PBEsol calculations in the unnamed plane-wave code gave the mean nearest-neighbour distance and surface energy listed here for 14 films with (111) faces.

| crystal | crystal structure | film | mean nearest-neighbour distance (Å) | surface energy (J/m²) |
|---|---|---|---|---|
| Co(111) | Fd-3m | 9.4 Å | 2.35 | 2.809 |
| TiCo3(111) | Cu3Au type | 4.1 Å | 2.40 | 2.608 |
| Ni3Cu(111) | Cu3Au type | 8.1 Å | 2.43 | 2.147 |
| VIr3(111) | Cu3Au type | 4.4 Å | 2.49 | 2.773 |
| Cu3Au(111) | Cu3Au type | 10.7 Å | 2.58 | 1.433 |
| Ru(111) | fcc | 15.2 Å | 2.62 | 2.810 |
| PdTe2(111) | Pa-3 | 7.6 Å | 2.64 | 0.588 |
| CoPt3(111) | Cu3Au type | 6.6 Å | 2.66 | 1.968 |
| TiGa3(111) | Cu3Au type | 6.8 Å | 2.72 | 0.798 |
| Ti3Au(111) | Cu3Au type | 7.0 Å | 2.81 | 2.027 |
| AuSn2(111) | fluorite | 15.4 Å | 2.87 | 0.502 |
| CeAl3(111) | Cu3Au type | 14.9 Å | 2.94 | 1.308 |
| YSn3(111) | Cu3Au type | 13.4 Å | 3.14 | 0.546 |
| NaPb3(111) | Cu3Au type | 16.8 Å | 3.32 | 0.419 |

In most cases, a crystal with a larger mean nearest-neighbour distance has a lower surface energy. Ru(111) goes against this: its mean nearest-neighbour distance is larger than that of TiCo3(111) (2.62 Å against 2.40 Å), yet its surface energy is higher (2.810 J/m² against 2.608 J/m²).